### The lattice parameter c and maximum zone-centre phonon frequency without LO shift of crystals of space group P-4m2, as calculated

Below, the lattice parameter c and maximum zone-centre phonon frequency without LO shift are listed for 11 crystals of space group P-4m2. These values were obtained from calculations with PW91 in SIESTA.

```
crystal,c (Å),"max. phonon at Γ, no LO shift (cm⁻¹)"
B2PN,4.1761,911
B2AsN,4.3210,839
YGaN2,4.8853,578
ZrHfO4,5.2647,654
InBP2,5.6172,630
Zn2TeS,5.7550,266
GaInP2,5.7980,326
Ti2Pt2SiGe,5.9603,330
Ga2SbAs,6.0175,228
Mg2TeS,6.0801,298
Cd2TeS,6.1944,240
```

The maximum zone-centre phonon frequency without LO shift is highest for B2PN (911 cm⁻¹) and lowest for Ga2SbAs (228 cm⁻¹). A tendency can be seen for the lattice parameter c to be smaller where the maximum zone-centre phonon frequency without LO shift is higher. Against this tendency, Ti2Pt2SiGe has a higher maximum zone-centre phonon frequency without LO shift than Zn2TeS (330 cm⁻¹ against 266 cm⁻¹) and still a larger lattice parameter c (5.9603 Å against 5.7550 Å). A mean maximum zone-centre phonon frequency without LO shift of 793 cm⁻¹ is found for the 3 crystals that contain boron, compared with 365 cm⁻¹ for the rest.